### Log entry: electron affinity and ionisation energy of sheets that contain selenium

The table holds 9 sheets that contain selenium with their electron affinity and ionisation energy, all calculated with LDA using GPAW 26.7.0. I used structures relaxed beforehand with PBE+D3(BJ).

```
crystal                       form  electron affinity (eV)  ionisation energy (eV)
BiSbTe2Se                 3 layers                     4.6                   4.921
Sb2Se3                    4 layers                     4.3                   5.036
ScGeSbSe4  turned 180°, Se over Se                     5.1                   5.170
Sb2TeSeS                  2 layers                     4.8                   5.377
ZrHf2Se6                  2 layers                     5.4                   5.653
MgSe3N                single layer                     5.6                   5.702
Y2Te2Se       parallel, Te over Te                     5.3                   5.877
GeSnSe4                   3 layers                     5.9                   5.932
HfSn2Se6              single layer                     5.8                   6.029
```

I see a tendency for the electron affinity to be larger where the ionisation energy is higher. One exception is Sb2Se3: its ionisation energy is higher than that of BiSbTe2Se (5.036 eV against 4.921 eV), yet its electron affinity is smaller (4.3 eV against 4.6 eV). The electron affinity runs from 4.3 eV for Sb2Se3 up to 5.9 eV for GeSnSe4.